Minimum direct gap, ionisation energy and electron affinity across a set of films with (11-20) faces that contain sulfur

Below are the minimum direct gap, ionisation energy and electron affinity of 9 films with (11-20) faces that contain sulfur. All values were calculated with PBEsol using VASP. All geometries come from an earlier relaxation with PBE.

| crystal | crystal structure | film | minimum direct gap (eV) | ionisation energy (eV) | electron affinity (eV) |
|---|---|---|---|---|---|
| KYS2(11-20) | R-3m | 4.1 Å | 2.999 | 5.364 | 2.4 |
| CdPbTeS(11-20) | R3m | 4.3 Å | 2.239 | 5.320 | 3.2 |
| ZnBe3Te2S2(11-20) | R3m | 9.6 Å | 2.193 | 5.415 | 3.7 |
| CdZnS2(11-20) | R3m | 6.0 Å | 1.967 | 5.986 | 4.0 |
| ZnCdSeS(11-20) | P3m1 | 8.2 Å | 1.767 | 5.913 | 4.1 |
| CdS(11-20) | wurtzite | 8.4 Å | 1.781 | 6.149 | 4.4 |
| CdHgSeS(11-20) | P3m1 | 6.5 Å | 1.436 | 5.835 | 4.4 |
| Hg2SeS(11-20) | P3m1 | 8.7 Å | 0.853 | 5.657 | 4.8 |
| AlInS3(11-20) | R3c | 9.5 Å | 1.304 | 6.183 | 4.9 |

On the whole, the electron affinity goes down as the minimum direct gap goes up, although some crystals may not fit the trend. Compare CdS(11-20) with ZnCdSeS(11-20). The minimum direct gap is larger for CdS(11-20) (1.781 eV against 1.767 eV), but the electron affinity of CdS(11-20) is larger (4.4 eV against 4.1 eV). The minimum direct gap ranges from 0.853 eV for Hg2SeS(11-20) up to 2.999 eV for KYS2(11-20).